We calculated the longitudinal speed of sound, Poisson's ratio and density of 8 crystals of space group P4/mmm with SevenNet-l3i5, using SevenNet. The values are collected below. The mean atomic mass is not a calculated result. It follows from the formula.

| crystal | mean atomic mass (u) | longitudinal speed of sound (km/s) | Poisson's ratio | density (g/cm³) |
|---|---|---|---|---|
| K2TaSbO6 | 47.7 | 7.16 | 0.22 | 6.076 |
| Ba3Ti2TaO9 | 55.5 | 6.09 | 0.24 | 6.778 |
| LaLuAl2O6 | 46.4 | 6.90 | 0.26 | 7.341 |
| HfTiN2 | 63.6 | 6.77 | 0.29 | 9.804 |
| GaInS2 | 62.2 | 4.21 | 0.33 | 4.973 |
| NaAgSe | 69.9 | 3.21 | 0.38 | 4.786 |
| V2ZnAl | 48.6 | 6.15 | 0.39 | 5.711 |
| Cu6AuSn | 87.1 | 4.06 | 0.39 | 10.409 |

The longitudinal speed of sound hardly separates Ba3Ti2TaO9 (6.09 km/s) from V2ZnAl (6.15 km/s). The Poisson's ratio does, at 0.24 against 0.39. The longitudinal speed of sound and the Poisson's ratio tend to move in opposite directions: where the longitudinal speed of sound is higher, the Poisson's ratio is usually lower. HfTiN2 and Ba3Ti2TaO9 break the pattern. HfTiN2 has the higher longitudinal speed of sound, 6.77 km/s to 6.09 km/s, but its Poisson's ratio is higher, 0.29 to 0.24. V2ZnAl and GaInS2 also go against the trend: V2ZnAl has the higher longitudinal speed of sound (6.15 km/s against 4.21 km/s), yet its Poisson's ratio is higher than that of GaInS2 (0.39 against 0.33). Crystals that contain oxygen (3 of them) average 0.24 in Poisson's ratio, compared with 0.36 for the remaining entries.